For 12 crystals that contain arsenic, I calculated formation energy and mean nearest-neighbour distance with PBE in VASP, and the table collects them. The column for mean atomic mass doesn't depend on the calculations at all, only on the formula.

\begin{tabular}{lrrrr}
\hline
crystal & structure & formation energy (eV/atom) & mean atomic mass (u) & mean nearest-neighbour distance (Å) \\
\hline
Ga2In2Bi3As & R3m & -0.0297 & 133.87 & 2.7593 \\
In4Sb3As & P3m1 & -0.1270 & 112.44 & 2.7976 \\
Ta3Nb3As2P4 & Pmm2 & -0.8578 & 91.28 & 2.5445 \\
GaInAs2 & P1 & -0.2810 & 83.60 & 2.5375 \\
In3AsP2 & P3m1 & -0.2289 & 80.22 & 2.5954 \\
Ga2InAs3 & Cmc2\_1 & -0.2851 & 79.84 & 2.5156 \\
AlGa2In2As5 & Cm & -0.3190 & 77.07 & 2.5189 \\
Al4Ga4Sb5As3 & P3m1 & -0.2193 & 76.27 & 2.5785 \\
LiInAsCl & P-6m2 & -0.4027 & 58.03 & 2.6174 \\
GaAl3As4 & Pm-3m & -0.1593 & 56.29 & 2.6645 \\
Ga4As3F3 & C2 & -1.0129 & 56.07 & 2.1143 \\
Al3GaAs2N2 & Fmm2 & -0.4538 & 41.07 & 2.1075 \\
\hline
\end{tabular}

The largest mean nearest-neighbour distance in the table belongs to In4Sb3As at 2.7976 Å, and the smallest to Al3GaAs2N2 at 2.1075 Å. Crystals with a larger mean nearest-neighbour distance mostly have a higher formation energy as well, though not in every case. Not every crystal follows the trend. For Ta3Nb3As2P4 the mean nearest-neighbour distance is 2.5445 Å, larger than the 2.5156 Å of Ga2InAs3, and still its formation energy (-0.8578 eV/atom) is lower than that of Ga2InAs3 (-0.2851 eV/atom).